**Crystals that contain molybdenum and their calculated mean nearest-neighbour distance, formation energy and density**

Listed below are the mean nearest-neighbour distance, formation energy and density of 11 crystals that contain molybdenum. The values were calculated with VASP 6.6.1 at the PBEsol level.

| crystal | mean nearest-neighbour distance (Å) | formation energy (eV/atom) | density (g/cm³) |
|---|---|---|---|
| Mo4TeSe7 (Cm) | 2.5395 | -0.556 | 6.7 |
| HfTaMoSi6 (P2) | 2.5541 | -0.574 | 8.0 |
| Zr4MoN5 (R-3m) | 2.2386 | -1.633 | 7.7 |
| NbRuMo (P3m1) | 2.6867 | 0.051 | 10.4 |
| W2Mo3 (Fmmm) | 2.7155 | -0.005 | 14.0 |
| WMoB2 (I-4m2) | 2.0905 | -0.500 | 12.2 |
| WMoO5 (Pmmm) | 1.8999 | -2.090 | 6.5 |
| W4Mo3 (Fmm2) | 2.7195 | 0.001 | 15.6 |
| WMoO6 (P4cc) | 1.8175 | -2.107 | 5.8 |
| NbMo3C2N2 (P3m1) | 2.1696 | -0.500 | 8.7 |
| WMoS4 (Cmmm) | 2.3535 | -0.524 | 6.3 |

A higher formation energy is generally accompanied by a higher density, although the trend is not strict. An exception is provided by WMoS4 and Zr4MoN5: WMoS4 has the higher formation energy (-0.524 eV/atom against -1.633 eV/atom), yet its density is lower (6.3 g/cm³ against 7.7 g/cm³). The densities range from 5.8 g/cm³ for WMoO6 to 15.6 g/cm³ for W4Mo3.